I calculated the Young's modulus, Debye temperature, elastic constant C33 and effective hole mass of 7 crystals of space group R3m with GFN1-xTB, using tblite, and the values are collected in the table below.

```
crystal	Young's modulus (GPa)	elastic Debye temperature (K)	C33 (GPa)	hole mass (mₑ)
Si7Ge3	109.19	439.6	151.5	0.21
AlB4As4N	249.67	639.6	329.2	0.32
Si4PbC5	281.48	672.9	398.6	1.48
B5As2P3	313.04	820.2	367.9	0.22
B2PN	404.56	1175.6	579.8	0.32
GaB4N5	520.91	1213.5	625.8	2.78
AlB4N5	510.19	1367.5	652.4	2.80
```

I see a general trend: a higher Young's modulus usually comes with a higher Debye temperature. GaB4N5 and AlB4N5 don't fit the trend. Although GaB4N5 has the higher Young's modulus (520.91 GPa versus 510.19 GPa), its Debye temperature is lower: 1213.5 K against 1367.5 K. The Young's modulus ranges from 109.19 GPa for Si7Ge3 up to 520.91 GPa for GaB4N5.